Calculations with AM05 in SIESTA 5.4.2 supply the maximum atomic spin moments of 8 crystals of space group R-3m, and the table collects the results. It should be kept in mind that the geometries come from a prior relaxation with PBEsol. The mean atomic mass requires no calculation of the crystal at all, since it follows from the formula.

```
crystal	max. spin moment of an atom (μB)	mean atomic mass (u)
BaSrMn2F12	2.6	35.2
CoCu	1.6	61.2
CoNiW2Si2	0.7	90.2
TaNbCo4	0.1	84.9
Fe2PI	1.0	67.4
SrMnF6	2.6	32.1
TaCrC2	1.6	64.2
CoNiMo2Si2	0.7	60.9
```

Crystals with a larger maximum atomic spin moment tend to have a lower mean atomic mass, although this is a tendency rather than a strict rule. A counterexample is provided by TaCrC2, whose maximum atomic spin moment of 1.6 μB is larger than the 0.7 μB of CoNiMo2Si2, while its mean atomic mass (64.2 u) is nevertheless higher than the 60.9 u of CoNiMo2Si2. Averaged over the 4 crystals that contain cobalt, the maximum atomic spin moment comes to 0.8 μB. The remaining crystals give a mean of 2.0 μB.

It should be kept in mind that such calculations say nothing about whether every one of these crystals can be made. Some of them are known only on paper.